The following table contains calculated values: the band gap and ionisation energy of 10 films with (010) faces, obtained with HSE06 in VASP. The crystal structures had been relaxed with PBE before these calculations.

| crystal | crystal structure | film | band gap (eV) | ionisation energy (eV) |
|---|---|---|---|---|
| TaVO5(010) | P2_1/m | 9.4 Å | 2.64 | 7.49 |
| Si2N2O(010) | Cmc2_1 | 5.5 Å | 3.92 | 7.27 |
| Sc2Se3(010) | Pnma | 5.7 Å | 2.23 | 6.43 |
| Cd5Te3Se2(010) | Cm | 4.6 Å | 2.70 | 6.08 |
| AlIn4As5(010) | Cm | 4.3 Å | 2.30 | 5.62 |
| Al2GaSbAs2(010) | Cm | 8.4 Å | 1.71 | 5.52 |
| P2Te3(010) | Pnma | 3.8 Å | 1.97 | 5.51 |
| AgBiS(010) | Pnma | 4.4 Å | 0.86 | 5.43 |
| Si3Ge(010) | P2_1/m | 7.8 Å, H-capped | 2.36 | 5.27 |
| Ba3Zn2As4(010) | C2/m | 9.0 Å | 0.54 | 3.24 |

A tendency can be seen in the table: a higher ionisation energy mostly comes with a larger band gap. Compare Al2GaSbAs2(010) with Si3Ge(010). The ionisation energy is higher for Al2GaSbAs2(010) (5.52 eV, against 5.27 eV), while the band gap of Al2GaSbAs2(010) is smaller (1.71 eV, against 2.36 eV). For the 3 crystals that contain arsenic, the ionisation energy averages 4.79 eV, against 6.21 eV for the other crystals.